# Calculated effective electron mass and band gap of crystals that contain boron

This table holds calculated effective electron mass and band gap for 9 crystals that contain boron. The method was r2SCAN, run in VASP.

| crystal | structure | electron mass (mₑ) | band gap (eV) |
|---|---|---|---|
| BaAl2B2O7 | R32 | 0.540 | 5.3 |
| Al2PbB2O7 | R32 | 1.657 | 5.0 |
| GaPbBO4 | Pnma | 0.754 | 3.6 |
| ScB4N5 | R3m | 2.748 | 1.6 |
| Al2GaIn2B3P8 | Pm | 0.485 | 0.7 |
| Al5B2As7 | R3m | 0.120 | 0.7 |
| YSc4BN6 | P2/m | 0.260 | 0.6 |
| Ga2BAs2P | Imm2 | 0.301 | 0.6 |
| B2TeC | I-42d | 0.264 | 0.4 |

In effective electron mass, ScB4N5 leads the table with 2.748 mₑ. Al5B2As7 comes last with 0.120 mₑ. Where the band gap is larger, the effective electron mass is mostly larger too. BaAl2B2O7 is an exception. Its band gap is larger than that of ScB4N5, 5.3 eV against 1.6 eV. Yet its effective electron mass is smaller, 0.540 mₑ against 2.748 mₑ.